## Crystals of space group P3m1: calculated band gaps

For 11 crystals of space group P3m1, we calculated the band gaps with LDA, using Elk, and the results are collected in the table below. The calculations start from structures that had already been relaxed with PBE. The mean atomic mass listed here is fixed by the formula and is therefore not an outcome of the calculations.

| crystal | band gap (eV) | mean atomic mass (u) |
|---|---|---|
| SnPbBi2 | 0.0 | 185.97 |
| Zn2Hg2SeS3 | 0.0 | 88.39 |
| In3As2P | 0.0 | 87.55 |
| RuWN2 | 0.0 | 78.23 |
| ZrTaCN | 0.0 | 74.55 |
| Al3SbAs2 | 0.4 | 58.76 |
| LaYO3 | 3.9 | 55.16 |
| AlGa5P6 | 1.4 | 46.79 |
| InAlN2 | 0.9 | 42.45 |
| Al2AsP | 1.6 | 39.96 |
| MgZn2O3 | 1.2 | 33.84 |

In general, the band gap is smaller where the mean atomic mass is higher, although the trend is not strict. The trend does not hold for LaYO3 and MgZn2O3. Although the mean atomic mass of LaYO3, 55.16 u, is higher than that of MgZn2O3, 33.84 u, its band gap is larger, at 3.9 eV against 1.2 eV.